**Calculated ionisation energy, electron affinity and band gap of films that contain oxygen**

This table holds calculated ionisation energy, electron affinity and band gap for 12 films that contain oxygen. The method is PBEsol, the program SIESTA 5.4.2. Before these calculations, all structures had been relaxed with PBE.

| crystal | crystal structure | film | ionisation energy (eV) | electron affinity (eV) | band gap (eV) |
|---|---|---|---|---|---|
| SiGeO4(100) | P-42_1m | 4.4 Å | 7.8 | 4.16 | 3.602 |
| PbSeO3(001) | P2_1/m | 19.2 Å | 5.7 | 2.78 | 2.917 |
| AlGaO3(11-20) | R-3 | 4.9 Å | 6.8 | 4.88 | 1.909 |
| Sr2ZrTiO6(100) | I4/m | 11.4 Å | 5.8 | 2.91 | 2.882 |
| Ga2O3(100) | C2/m | 18.2 Å | 7.1 | 5.25 | 1.821 |
| In2Ge2O7(110) | C2/m | 10.6 Å | 7.2 | 5.88 | 1.345 |
| In2O3(010) | Pbcn | 5.6 Å | 6.2 | 5.64 | 0.552 |
| MgZnO2(11-20) | R-3m | 6.1 Å | 4.8 | 3.89 | 0.905 |
| ZrTiO4(100) | C2/m | 5.1 Å | 5.7 | 3.53 | 2.216 |
| MgSiO3(11-20) | R3c | 7.3 Å | 6.6 | 3.16 | 3.462 |
| KBrO3(11-20) | R3m | 9.1 Å | 6.5 | 2.29 | 4.162 |
| MgZrO3(11-20) | R3c | 5.3 Å | 6.1 | 1.85 | 4.263 |

In most cases, the crystals with the larger band gap have the smaller electron affinity. Against this tendency, SiGeO4(100) has a larger band gap than Sr2ZrTiO6(100) (3.602 eV against 2.882 eV) and yet a larger electron affinity (4.16 eV against 2.91 eV). Averaged over the 3 crystals that contain zirconium, the electron affinity is 2.76 eV, against 4.21 eV for the others. In2Ge2O7(110) has the largest electron affinity, 5.88 eV, and MgZrO3(11-20) the smallest, 1.85 eV.